Band gap, maximum atomic spin moment, ionisation energy and electron affinity for single layers

Listed: band gap, maximum atomic spin moment, ionisation energy and electron affinity of 8 single layers. All values were calculated with LDA in GPAW. Geometries: relaxed earlier with rev-vdW-DF2.

| crystal | band gap (eV) | max. spin moment of an atom (μB) | ionisation energy (eV) | electron affinity (eV) |
|---|---|---|---|---|
| MnSnP2S6 | 0.945 | 4.1 | 5.7 | 4.7 |
| CrCl3 | 1.551 | 2.7 | 6.7 | 5.1 |
| Na2ReI6 | 0.643 | 2.1 | 6.1 | 5.5 |
| MnGeCl6 | 0.573 | 4.3 | 6.1 | 5.5 |
| LiAgReI6 | 0.228 | 2.0 | 5.8 | 5.6 |
| CrGaS2Br2 | 0.250 | 2.7 | 6.0 | 5.7 |
| MnPtS4 | 0.356 | 2.8 | 6.3 | 5.9 |
| Ag2ReCl6 | 0.385 | 2.1 | 6.3 | 5.9 |

As a rule, the electron affinity falls as the band gap rises in this table. Against the tendency, the electron affinity of Ag2ReCl6 is larger than that of LiAgReI6 (5.9 eV against 5.6 eV), although Ag2ReCl6 has the larger band gap (0.385 eV against 0.228 eV).